### Computed gap between filled and empty levels and maximum atomic spin moment of point defects in crystals that contain chlorine

Using PBE in VASP 6.6.1, we computed the gap between filled and empty levels and maximum atomic spin moment of 18 point defects in crystals that contain chlorine. The table summarizes these results.

| crystal | crystal structure | defect | gap between filled and empty levels (eV) | max. spin moment of an atom (μB) |
|---|---|---|---|---|
| Na4AgCl5 | Immm | Se-doped, cell of 30 atoms | 0.1 | 0.22 |
| Na4Li2MnCl8 | I4/mmm | middle pair of Br dopants, cell of 30 atoms | 2.5 | 4.46 |
| CdSnCl6 | – | Cl-on-Sn antisite, sheet, cell of 32 atoms | 0.1 | 0.24 |
| RbNiCl3 | P6_3/mmc | Ni interstitial, cell of 31 atoms | 0.1 | 1.44 |
| LiPdClO6 | P312 | H interstitial, cell of 28 atoms | 0.1 | 0.16 |
| K4NaCl5 | R-3m | Se-doped, cell of 30 atoms | 0.0 | 0.50 |
| BaCl2 | fluorite | Cl interstitial, cell of 25 atoms | 0.0 | 0.37 |
| Cs2Tl2Cl3F3 | R3m | Si-doped, cell of 30 atoms | 0.3 | 0.27 |
| CoCl2 | – | Co-on-Cl antisite, sheet, cell of 36 atoms | 0.1 | 2.51 |
| CdCl2 | – | Cl vacancy, sheet, cell of 35 atoms | 0.3 | 0.07 |
| K2NaCl3 | P-3m1 | Pb-doped, cell of 24 atoms | 0.5 | 0.29 |
| RbClO3 | R3m | 25% Sr | 0.2 | 0.10 |
| K2PdCl6 | Fm-3m | 16.7% S | 0.0 | 0.50 |
| RbVCl3 | P6_3/mmc | 5.56% S | 0.2 | 2.56 |
| Na6CdCl8 | Fm-3m | Na vacancy, cell of 29 atoms | 0.0 | 0.09 |
| FePCl | Pmn2_1 | 25% S | 0.2 | 0.58 |
| Na3ICl2 | P-3m1 | S-doped, cell of 24 atoms | 0.0 | 0.43 |
| CaH2CClO3 | C2/m | Se-doped, cell of 32 atoms | 0.4 | 0.49 |

At 4.46 μB, Na4Li2MnCl8 (middle pair of Br dopants) shows the largest maximum atomic spin moment of the set. The Cl vacancy in CdCl2 shows the smallest, with 0.07 μB. The gap between filled and empty levels and the maximum atomic spin moment show no clear relation in this table.